**On the substitution energy, change in volume per atom and distance to the site's neighbours of point defects in crystals that contain molybdenum**

Using VASP with rev-vdW-DF2, the substitution energy, change in volume per atom and distance to the site's neighbours were computed for 10 point defects in crystals that contain molybdenum. The table below summarises the results.

| crystal | crystal structure | defect | substitution energy (eV) | change in volume (%) | mean distance to neighbours (Å) |
|---|---|---|---|---|---|
| WMoTe2S2 | P3m1 | N-doped, cell of 24 atoms | 1.684 | -0.86 | 2.0006 |
| TiMoTe2S2 | P-6m2 | P-doped, cell of 24 atoms | 1.124 | -1.03 | 2.4677 |
| WMo3Te4Se4 | P3m1 | Br-doped, cell of 48 atoms | 0.212 | -0.59 | 2.6173 |
| Mo2TeSe3 | P3m1 | In-doped, cell of 24 atoms | 3.623 | 2.63 | 2.8454 |
| Mo2TeSeS2 | P3m1 | P-doped, cell of 24 atoms | 0.023 | -2.15 | 2.4544 |
| MoTe2 | P6_3/mmc | Ge-doped, cell of 24 atoms | 3.064 | 2.08 | 2.8440 |
| MoPI | P6_3mc | Te-doped, cell of 24 atoms | -0.273 | -0.15 | 2.7490 |
| Mo4Te5S3 | P3m1 | Sb-doped, cell of 36 atoms | 0.749 | -0.42 | 2.7849 |
| WMoTe4 | P-6m2 | Br-doped, +1% biaxial strain in the (0001) plane, cell of 24 atoms | 0.199 | 0.32 | 2.6280 |
| MoTeSe | Pm | Br-doped, cell of 24 atoms | -0.342 | 1.23 | 2.7210 |

No crystal in the table exceeded In-doped Mo2TeSe3 in distance to the site's neighbours (2.8454 Å), and none fell below N-doped WMoTe2S2 (2.0006 Å). On the whole, where the change in volume per atom was larger, the distance to the site's neighbours was larger too. This tendency did not hold for Br-doped WMoTe4 and Sb-doped Mo4Te5S3. Although Br-doped WMoTe4 had the larger change in volume per atom (0.32 % against -0.42 %), its distance to the site's neighbours of 2.6280 Å was smaller than the 2.7849 Å of Sb-doped Mo4Te5S3. A mean distance to the site's neighbours of 2.4269 Å was found for the 4 crystals that contain sulfur, against 2.7341 Å for the rest. Only neutral defects were considered, and the reference for exchanged atoms was the pure elements.